The values in the following table are change in volume per atom, maximum atomic spin moment and distance to the site's neighbours for 6 point defects in crystals that contain phosphorus, all computed with PBE in VASP 6.6.1.

```
crystal     crystal structure                                             defect  change in volume (%)  max. spin moment of an atom (μB)  mean distance to neighbours (Å)
Al2In3AsP4                 Cm                         Ti-doped, cell of 30 atoms                  -0.9                              0.73                           2.4513
Ir2P             antifluorite                         Mn-doped, cell of 24 atoms                  -0.2                              2.93                           2.4676
Cs2TiPS                  Pmmm                         Si-doped, cell of 25 atoms                   0.6                              0.98                           2.6568
B6P                      R-3m                          S-doped, cell of 28 atoms                   0.8                              0.31                           1.8878
KMnP                   P4/nmm  12.5% Rb, −1.5% biaxial strain in the (001) plane                   1.2                              1.73                           3.3807
BP                   wurtzite                         Fe-doped, cell of 36 atoms                   2.0                              0.69                           2.1199
```

There is a tendency for distance to the site's neighbours and maximum atomic spin moment to go up together, with some exceptions. The tendency does not hold for Si-doped Cs2TiPS and Mn-doped Ir2P. Although Si-doped Cs2TiPS has the larger distance to the site's neighbours, 2.6568 Å compared with 2.4676 Å, its maximum atomic spin moment of 0.98 μB is smaller than the 2.93 μB of Mn-doped Ir2P. Ti-doped Al2In3AsP4 and Mn-doped Ir2P have nearly the same distance to the site's neighbours (2.4513 Å and 2.4676 Å), but their maximum atomic spin moments differ clearly, 0.73 μB against 2.93 μB. The largest distance to the site's neighbours in the table belongs to KMnP with 12.5% Rb (3.3807 Å), the smallest to S-doped B6P (1.8878 Å).